**Calculated densities of states near the Fermi level of crystals that contain aluminium**

Below are 7 crystals that contain aluminium with their densities of states near the Fermi level. We computed them with M06-SX, using VASP 6.6.1. Geometries were taken from an earlier relaxation with r2SCAN. The mean atomic mass is not a calculated result. It follows from the formula.

| crystal | DOS within 0.2 eV of the Fermi level (states/eV per atom) | mean atomic mass (u) |
|---|---|---|
| Hf2Al3Ir (R-3m) | 0.33 | 105 |
| Al3RhIr2 (P4/mmm) | 0.11 | 95 |
| Hf2Al3Pd (R-3m) | 0.42 | 91 |
| Hf2Al3Rh (R-3m) | 0.40 | 90 |
| Hf2Al3Ni (R-3m) | 0.42 | 83 |
| Al3RhRu2 (P4/mmm) | 0.24 | 64 |
| Al3Cu2Rh (P4/mmm) | 0.23 | 52 |

The mean atomic mass and the density of states near the Fermi level show no clear relation in this table. For the 4 crystals that contain hafnium, the density of states near the Fermi level averages 0.39 states/eV per atom. The remaining crystals average 0.19 states/eV per atom.